**A table of films that contain oxygen with their ionisation energy and band gap**

The table covers 8 films that contain oxygen. Its columns give the ionisation energy and band gap, computed with PBE+D3(BJ) in Quantum ESPRESSO 7.5. Before these calculations, each crystal structure had been relaxed with PBE.

```
crystal         crystal structure                    film  ionisation energy (eV)  band gap (eV)
GeO2(100)                  rutile                   4.5 Å                   8.574          2.478
SiGeO4(100)               P-42_1m                   8.7 Å                   8.339          2.805
Ge2Sn3O10(001)                  –  8 Å, Ge at the surface                   7.367          0.507
LaClO(100)                 P4/nmm                   4.1 Å                   6.932          4.734
ZnSnO3(100)                  C2/m                  19.0 Å                   6.103          0.568
MgO(001)                rock salt                  12.7 Å                   5.244          3.625
Bi2SeO2(101)               I4/mmm                   3.7 Å                   5.128          1.691
Sr2CuO3(010)                 Immm                   8.0 Å                   3.595          0.621
```

Of all the crystals here, LaClO(100) has the largest band gap: 4.734 eV. At the other end sits Ge2Sn3O10(001), with 0.507 eV. Knowing the ionisation energy of a crystal here does not help to guess its band gap.